Below are the Fermi velocity and density of states near the Fermi level of 7 crystals that contain copper. All values were calculated with PBE+D3(BJ) in CP2K. The crystal structures had been relaxed with PBE before these calculations.

```
crystal               mean Fermi velocity (×10⁵ m/s)  DOS within 0.2 eV of the Fermi level (states/eV per atom)
CuAu (WC type)                                 10.90                                                       0.31
InCu (P4/mmm)                                  11.04                                                       0.37
Cu2AgSn (Heusler)                              11.75                                                       0.23
LuInCu2 (Heusler)                               7.11                                                       0.34
CuO (P4_2/mmc)                                  3.05                                                       0.54
Al2Cu (antifluorite)                           11.45                                                       0.28
Al2Cu (P4/mmm)                                 10.74                                                       0.30
```

The Fermi velocity and the density of states near the Fermi level tend to move in opposite directions: a higher Fermi velocity usually goes with a lower density of states near the Fermi level. An exception is InCu, whose Fermi velocity of 11.04 ×10⁵ m/s is higher than that of Al2Cu (P4/mmm) (10.74 ×10⁵ m/s), while its density of states near the Fermi level, 0.37 states/eV per atom, is higher than that of Al2Cu (P4/mmm), 0.30 states/eV per atom.